This table gives 8 crystals that contain aluminium with their effective hole mass and band gap, calculated in GPAW with r2SCAN. The input structures are PBEsol relaxed structures.

```
crystal	structure	hole mass (mₑ)	band gap (eV)
AlInAsP	I2_12_12_1	0.41	1.742
AlInP2	R3m	0.28	1.679
Al3InSb3As	R3m	0.19	0.886
Al2GaInSb4	Pm	0.13	0.581
AlInO3	R3c	2.76	3.103
AlGaIn2Sb4	I-42m	0.09	0.594
AlIn2N3	R3	0.40	1.012
AlInS3	P6_3/mmc	0.88	1.802
```

Crystals with a larger band gap mostly have a larger effective hole mass, with some exceptions. AlInP2 and AlIn2N3 go against this: AlInP2 has the larger band gap (1.679 eV against 1.012 eV) but the smaller effective hole mass (0.28 mₑ against 0.40 mₑ). The 3 crystals that contain antimony have a mean band gap of 0.687 eV, the rest 1.868 eV.